## Band gap, mean nearest-neighbour distance and density of crystals that contain sulfur

Below are band gap, mean nearest-neighbour distance and density of 15 crystals that contain sulfur. All values were calculated in VASP with r2SCAN+rVV10.

| crystal | band gap (eV) | mean nearest-neighbour distance (Å) | density (g/cm³) |
|---|---|---|---|
| Hg4Se3S (P3m1) | 0.000 | 2.626 | 7.835 |
| HgPbS2 (R3m) | 1.048 | 2.597 | 7.343 |
| Sn2Pb2Se3S (I4/mmm) | 0.000 | 2.984 | 6.987 |
| SbAsTe2S (R3m) | 0.608 | 2.843 | 5.805 |
| ReMo3S8 (Imm2) | 0.000 | 2.394 | 5.617 |
| HfMoS4 (P-6m2) | 0.000 | 2.478 | 5.582 |
| Sn2SeS (Pmn2_1) | 0.850 | 2.690 | 5.571 |
| WMo3S8 (Pmm2) | 1.005 | 2.404 | 5.569 |
| SnSeS (C2/m) | 1.223 | 2.617 | 5.135 |
| RbOs2S6 (Fd-3m) | 0.000 | 2.458 | 5.113 |
| Ge5Sn3Se4S4 (Pm) | 1.033 | 2.502 | 5.096 |
| Ge4TeSeSO (Pm) | 0.617 | 2.325 | 5.018 |
| V2NiS4 (C2/m) | 0.000 | 2.312 | 4.705 |
| Zr2CS2 (I4/mmm) | 0.000 | 2.401 | 4.121 |
| AlSiS (R-3m) | 1.088 | 2.325 | 2.258 |

A larger mean nearest-neighbour distance tends to go with a higher density, with some exceptions. The trend does not hold for Ge5Sn3Se4S4 and ReMo3S8. Ge5Sn3Se4S4 has the larger mean nearest-neighbour distance, 2.502 Å against 2.394 Å, but its density is lower, 5.096 g/cm³ against 5.617 g/cm³. The mean nearest-neighbour distance ranges from 2.312 Å for V2NiS4 to 2.984 Å for Sn2Pb2Se3S. Some of these crystals exist only on paper, and calculations of this kind do not show which can be made.